## Results for crystals that contain niobium: formation energies

Below are the calculated formation energies of 8 crystals that contain niobium. The calculations used PBEsol as implemented in SIESTA 5.4.2. The mean atomic mass is not a result of the calculations, but follows directly from the chemical formula.

<table>
<tr><th>crystal</th><th>structure</th><th>formation energy (eV/atom)</th><th>mean atomic mass (u)</th></tr>
<tr><td>Hf2TiNbO8</td><td>I-4m2</td><td>-3.2988</td><td>52</td></tr>
<tr><td>HfNb2O6</td><td>P4_2/mnm</td><td>-2.9635</td><td>51</td></tr>
<tr><td>ZrNbSn2O6</td><td>P4/mmm</td><td>-2.2418</td><td>52</td></tr>
<tr><td>Hf2Ti2NbN5</td><td>I4mm</td><td>-2.0249</td><td>62</td></tr>
<tr><td>HfNb2CN2</td><td>Imm2</td><td>-1.4203</td><td>67</td></tr>
<tr><td>ZrNb5CN5</td><td>P4mm</td><td>-1.4114</td><td>53</td></tr>
<tr><td>NbMnC</td><td>Pnc2</td><td>-0.2308</td><td>53</td></tr>
<tr><td>NbW7</td><td>Pm-3</td><td>0.1364</td><td>172</td></tr>
</table>

There is a general tendency for a higher mean atomic mass to go with a higher formation energy. A departure from this pattern is seen for HfNb2CN2 and NbMnC. Their mean atomic masses are 67 u and 53 u, so HfNb2CN2 has the higher mean atomic mass, but the formation energies are -1.4203 eV/atom and -0.2308 eV/atom, so the formation energy of HfNb2CN2 is lower. For Hf2TiNbO8 and ZrNb5CN5, the mean atomic mass is nearly equal (52 u against 53 u), whereas the formation energy differs markedly (-3.2988 eV/atom against -1.4114 eV/atom).

Whether every crystal considered here can be made is not something these calculations can establish, and some exist only on paper.